# Table of defect formation energy and maximum shift of a host atom: point defects in crystals that contain tantalum

The defect formation energy and maximum shift of a host atom of 10 point defects in crystals that contain tantalum were computed in VASP at the PBEsol level and are listed here.

```
crystal,crystal structure,defect,defect formation energy (eV),max. shift of a host atom (Å)
MgTaNbO6,P4_2nm,"O vacancy (site 2 of 3), cell of 35 atoms",6.25,0.300
TiTa3C4,Cmmm,"Ta vacancy (site 1 of 2), cell of 31 atoms",5.27,0.128
ZrTa7C8,I4/mmm,"Ta vacancy (site 3 of 3), cell of 31 atoms",5.19,0.080
TaNbN2,P-3m1,"B interstitial, cell of 33 atoms",4.69,1.507
TaReTe2S2,Imm2,"S vacancy (next to 2 Re and 1 Ta), cell of 23 atoms",3.83,0.144
ScTaO4,Cmmm,"Sc-on-Ta antisite, −1.6% biaxial strain in the (001) plane, cell of 24 atoms",3.35,0.113
TaNbO5,Pmc2_1,"O interstitial, cell of 29 atoms",1.12,0.493
Ta2N,P-31m,"H interstitial, cell of 28 atoms",0.08,0.021
TaWN2,Imm2,"W vacancy, cell of 31 atoms",-1.67,0.112
Ta6O,C2/m,"N interstitial, cell of 29 atoms",-2.33,0.241
```

The highest defect formation energy in the table belongs to the O vacancy in MgTaNbO6, at 6.25 eV, and the lowest to the N interstitial in Ta6O, at -2.33 eV. The defect formation energy does not follow the maximum shift of a host atom in any clear way here. For the Sc-on-Ta antisite in ScTaO4, the maximum shift of a host atom is 0.113 Å and the defect formation energy 3.35 eV. For the W vacancy in TaWN2, these are 0.112 Å and -1.67 eV, close in the first but not in the second. All defects are neutral, with energies given for atoms exchanged with the pure elements.